**Data set on crystals that contain scandium, with bulk modulus, maximum zone-centre phonon frequency without LO shift, shear modulus and volume per atom**

The values below were calculated, not measured. They cover bulk modulus, maximum zone-centre phonon frequency without LO shift, shear modulus and volume per atom for 8 crystals that contain scandium and were obtained with SevenNet-l3i5 in SevenNet 0.13.0.

| crystal | structure | bulk modulus (GPa) | max. phonon at Γ, no LO shift (cm⁻¹) | shear modulus (GPa) | volume per atom (Å³) |
|---|---|---|---|---|---|
| YSc6GaN8 | Pm | 186.8 | 664.99 | 115 | 11.807 |
| Sc2CoGeN4 | P-6m2 | 171.4 | 584.78 | 36 | 12.102 |
| ScInO3 | R-3c | 131.6 | 602.70 | 52 | 12.760 |
| Y2ScAlN4 | I4/mmm | 181.9 | 620.84 | 110 | 12.811 |
| ScInO3 | C2/m | 134.7 | 628.24 | 34 | 13.060 |
| YScIn2N4 | I4/mmm | 159.7 | 468.34 | 90 | 13.163 |
| ScVCu2 | P4/mmm | 125.5 | 212.02 | 41 | 15.376 |
| Sc2SnO5 | Pnma | 82.8 | 834.31 | 31 | 15.460 |

Where the bulk modulus was higher, the volume per atom was mostly smaller. Against this tendency, YScIn2N4 had a higher bulk modulus than ScInO3 (R-3c) (159.7 GPa and 131.6 GPa) but a larger volume per atom (13.163 Å³ and 12.760 Å³).